Calculations with PBEsol in the unnamed code gave the elastic constant C13 and band gap of 7 crystals of space group P31m, which are collected in this table.

```
crystal,C13 (GPa),band gap (eV)
Si3Ge6SnPb2,26.4,0.0
Ti5NbC3,63.4,0.0
GaIn5As6,31.0,0.0
AlGa2In3As6,31.2,0.0
In6AsN5,75.4,0.0
ScIn5N6,97.1,0.7
Ga6PN5,80.0,1.3
```

Where the elastic constant C13 was higher, the band gap was usually larger too. One counterexample was ScIn5N6, whose elastic constant C13 of 97.1 GPa was higher than that of Ga6PN5, at 80.0 GPa. Its band gap, 0.7 eV, was nevertheless smaller than the 1.3 eV found for Ga6PN5. The 3 crystals that contain nitrogen had a mean elastic constant C13 of 84.2 GPa, the others one of 38.0 GPa.

Band gaps calculated with PBEsol are usually smaller than measured ones.